This section records the gap between filled and empty levels and maximum atomic spin moment calculated for 7 point defects in crystals that contain selenium. All values came from PBE calculations carried out in VASP. These calculations were based on structures that had earlier been relaxed with PBEsol.

```
crystal      crystal structure                                                                   defect  gap between filled and empty levels (eV)  max. spin moment of an atom (μB)
ZnCdSe2                    R3m                                             Zn vacancy, cell of 27 atoms                                      0.00                              0.00
Zn2Cd2TeSe3               P3m1                              Cd vacancy (next to 4 Se), cell of 31 atoms                                      0.00                              0.00
Sb4Te2SeS3                   –                        Te vacancy (6-fold site), sheet, cell of 19 atoms                                      0.00                              0.00
WSeS                         –                                 W-on-S antisite, sheet, cell of 36 atoms                                      0.11                              1.44
AlGa5Se3S3                   –  Se-on-Ga antisite (next to 1 Al, 2 S and 1 Se), sheet, cell of 36 atoms                                      0.10                              0.13
Al6Te2Se3S                   –                                        As-doped, sheet, cell of 36 atoms                                      0.27                              0.21
W2MoSe3S3                    –                                        Br-doped, sheet, cell of 27 atoms                                      0.12                              0.35
```

The table showed a tendency for the gap between filled and empty levels to be larger in crystals where the maximum atomic spin moment was larger. This tendency did not hold for the W-on-S antisite in WSeS and As-doped Al6Te2Se3S. Although the W-on-S antisite in WSeS had the larger maximum atomic spin moment (1.44 μB against 0.21 μB), its gap between filled and empty levels of 0.11 eV was smaller than the 0.27 eV of As-doped Al6Te2Se3S.